For this report I calculated the defect formation energy and maximum shift of a host atom of 10 point defects in crystals that contain antimony, using PBEsol in VASP, and the results are gathered in the table below.

```
crystal	crystal structure	defect	defect formation energy (eV)	max. shift of a host atom (Å)
FeCo2WSb2	Pmma	Sb vacancy (next to 5 Co, 4 Fe and 2 W), cell of 23 atoms	0.04	1.1
Al5GaSb6	Pm	Sb vacancy (site 5 of 6), cell of 23 atoms	3.22	0.8
Al2GaInSb4	Pmm2	Sb vacancy (next to 2 Al and 2 In), cell of 31 atoms	2.53	0.7
Ni3Pt3Sb2	P-4m2	Pt vacancy (next to 6 Ni, 2 Pt and 4 Sb), cell of 31 atoms	0.44	0.5
GaBSbN	P3m1	Ga vacancy, cell of 35 atoms	-0.62	0.4
Ga5Sb2AsP2	Cm	As-on-Sb antisite (site 1 of 2), cell of 30 atoms	-0.46	0.2
GaInSbAs	R3m	Sb-on-As antisite, cell of 28 atoms	0.42	0.1
BiSb	R3m	Sb-on-Bi antisite, cell of 32 atoms	0.03	0.1
LaSb	rock salt	Sb vacancy, cell of 31 atoms	3.05	0.1
La2BiSb	R-3m	Bi-on-Sb antisite, cell of 28 atoms	0.39	0.0
```

Knowing the defect formation energy of a crystal in this table does not say much about its maximum shift of a host atom.

In these results the defects are neutral, and the energies correspond to atoms being exchanged with the pure elements.